# Static permittivity, elastic constant C12 and electronic permittivity of crystals of space group R3c, calculated values

The table below lists the static permittivity, elastic constant C12 and electronic permittivity of 11 crystals of space group R3c. I calculated all values with PBEsol in the unnamed code.

```
crystal	static relative permittivity	C12 (GPa)	electronic relative permittivity
ZnSiO3	24	191.72	4.06
ScAlO3	16	177.40	4.23
ScGaO3	18	171.71	4.69
MgSiO3	13	157.11	3.40
ScInO3	17	154.00	4.83
YInO3	14	145.03	4.54
MgTiO3	24	128.36	5.15
AlGaS3	20	77.11	8.93
LiTaO3	41	51.16	5.10
Li3BiSe3	14	19.17	7.47
Li3BiTe3	14	15.56	8.98
```

In most cases, the crystal with the higher electronic permittivity has the lower elastic constant C12. Not every pair follows this. For ScAlO3 the electronic permittivity is 4.23 and for MgSiO3 it is 3.40, so ScAlO3 has the higher electronic permittivity, yet the elastic constant C12 of ScAlO3, 177.40 GPa, is higher than that of MgSiO3, 157.11 GPa.